Listed below are 11 point defects in crystals that contain nitrogen together with their gap between filled and empty levels and maximum atomic spin moment. These values were obtained from PBE calculations in GPAW.

\begin{tabular}{lrrrr}
\hline
crystal & crystal structure & defect & gap between filled and empty levels (eV) & max. spin moment of an atom (μB) \\
\hline
Mg2GeSnN4 & Pc & 6.25\% C & 0.6 & 0.216 \\
AlIn3N4 & P3m1 & N interstitial, cell of 33 atoms & 0.0 & 0.206 \\
InAlN2 & P3m1 & N vacancy (site 4 of 6), cell of 35 atoms & 0.0 & 0.084 \\
YSc2In2N5 & R-3m & Pb-doped, cell of 30 atoms & 0.0 & 0.188 \\
Ge2N2O & Cmc2\_1 & Ge vacancy, cell of 29 atoms & 0.3 & 0.436 \\
SiGeN2O & Cm & 25\% Bi & 0.2 & 0.187 \\
Si3N4 & I-43d & In-doped, cell of 28 atoms & 0.0 & 0.043 \\
ScAlN2 & P3m1 & O-doped, cell of 36 atoms & 0.0 & 0.121 \\
Ca3BN3 & P4/mmm & N vacancy (5-fold site), cell of 27 atoms & 0.0 & 0.043 \\
ZnAl6SnN8 & Pm & O-doped, cell of 32 atoms & 0.0 & 0.176 \\
Ge3N4 & P6\_3/m & C-doped, cell of 28 atoms & 0.6 & 0.246 \\
\hline
\end{tabular}

For the 4 crystals in the table that contain germanium, the mean maximum atomic spin moment amounts to 0.271 μB. The remaining crystals average 0.123 μB. In general, crystals with a larger maximum atomic spin moment also have a larger gap between filled and empty levels, although the relation is not strict. This does not hold for the N interstitial in AlIn3N4 and SiGeN2O with 25% Bi. The maximum atomic spin moment is 0.206 μB for the N interstitial in AlIn3N4 and 0.187 μB for SiGeN2O with 25% Bi, whereas the gap between filled and empty levels is 0.0 eV for the N interstitial in AlIn3N4 and 0.2 eV for SiGeN2O with 25% Bi, so that the gap between filled and empty levels of the N interstitial in AlIn3N4 is smaller.